**Sheets that contain selenium: electron affinity, ionisation energy and band gap**

Using rVV10 as implemented in the unnamed code, we obtain the electron affinity, ionisation energy and band gap of 11 sheets that contain selenium, shown in the table.

```
crystal                    form  electron affinity (eV)  ionisation energy (eV)  band gap (eV)
Al2Ge2Se5          single layer                   5.258                     5.5           0.23
ScSiSe3                4 layers                   5.033                     6.3           1.23
ZrSeS              single layer                   5.285                     6.1           0.81
Sc2TeSe2               3 layers                   4.751                     5.8           1.01
AsSe2              single layer                   3.909                     5.3           1.44
Bi2Se3                 2 layers                   4.604                     5.5           0.88
WSe2                   4 layers                   3.963                     5.0           1.04
GaSe                   3 layers                   4.617                     5.4           0.81
WMoSe4             single layer                   3.920                     5.3           1.42
PbSeO3             single layer                   2.578                     6.1           3.52
BiSbTeSe2  parallel, Se over Te                   5.092                     5.6           0.48
```

Crystals with a larger band gap tend to have a smaller electron affinity, although the trend is not strict. The tendency does not hold for ScSiSe3 and Bi2Se3. With a band gap of 1.23 eV, ScSiSe3 exceeds Bi2Se3 (0.88 eV) in this respect, but its electron affinity of 5.033 eV is larger than that of Bi2Se3, which is 4.604 eV. The largest band gap belongs to PbSeO3, with 3.52 eV. At the other end, the band gap of Al2Ge2Se5 is smallest, with 0.23 eV.